### A table of volume per atom, density, bulk modulus and transverse speed of sound for crystals that contain silicon

Calculations with rigid-ion Morse in LAMMPS provide the volume per atom, density, bulk modulus and transverse speed of sound of the 12 crystals that contain silicon gathered in the table below.

\begin{tabular}{lrrrr}
\hline
crystal & volume per atom (Å³) & density (g/cm³) & bulk modulus (GPa) & transverse speed of sound (km/s) \\
\hline
SiGeSn2O8 (P2\_1) & 10.4 & 6.23 & 247.7 & 4.623 \\
Zn4Si3GeO12 (R3) & 9.0 & 5.65 & 220.9 & 4.048 \\
Zr2SiSnO8 (Cmm2) & 11.4 & 5.54 & 255.2 & 4.763 \\
TiSiGe2O8 (Pmmn) & 9.4 & 5.14 & 271.7 & 5.375 \\
Zr2TiSiO8 (I-4) & 10.5 & 5.10 & 247.3 & 4.521 \\
Zr2TiSiO8 (Cmm2) & 11.1 & 4.84 & 256.0 & 5.208 \\
Ba2SiGeO6 (P2\_1) & 17.1 & 4.59 & 36.6 & 2.024 \\
Ba4Si3GeO12 (P1) & 16.8 & 4.45 & 38.3 & 2.117 \\
TiSi3O8 (P2/m) & 8.8 & 4.07 & 286.6 & 5.667 \\
MgZnSi2O6 (Cm) & 10.0 & 4.00 & 143.4 & 4.522 \\
BaSi3GeO9 (P-6c2) & 13.4 & 3.89 & 118.7 & 3.875 \\
MgZnSiO4 (I2\_12\_12\_1) & 11.5 & 3.76 & 130.2 & 3.190 \\
\hline
\end{tabular}

The bulk moduli range from 36.6 GPa for Ba2SiGeO6 up to 286.6 GPa for TiSi3O8. The transverse speed of sound and the bulk modulus tend to go together: where the transverse speed of sound is higher, the bulk modulus is mostly higher as well. The tendency does not hold everywhere. Compared with Zn4Si3GeO12, MgZnSi2O6 has the higher transverse speed of sound (4.522 km/s against 4.048 km/s) but a bulk modulus that is lower, 143.4 GPa against 220.9 GPa.